Below we give the bulk modulus and volume per atom for 10 crystals of three elements, as calculated with PBEsol in VASP 6.6.1.

| crystal | structure | bulk modulus (GPa) | volume per atom (Å³) |
|---|---|---|---|
| Cu3AgBr4 | Pm-3m | 62 | 19.607 |
| Sn2SbAs | P4/mmm | 65 | 25.885 |
| Mg2SnS3 | P-3m1 | 72 | 19.625 |
| SrRu2As2 | I4/mmm | 81 | 19.094 |
| MgCd3Ag4 | Im-3m | 92 | 18.034 |
| InAg2Au | P-3m1 | 103 | 18.200 |
| ScIn2N3 | P3m1 | 139 | 15.051 |
| Ga4PN3 | P-43m | 147 | 13.329 |
| Ge3SnO8 | Immm | 214 | 10.133 |
| NbCo2Rh | P4/mmm | 268 | 12.466 |

A larger volume per atom mostly goes with a lower bulk modulus in this set. One exception is Sn2SbAs: its volume per atom is larger than that of Cu3AgBr4 (25.885 Å³ against 19.607 Å³), yet its bulk modulus is higher (65 GPa against 62 GPa).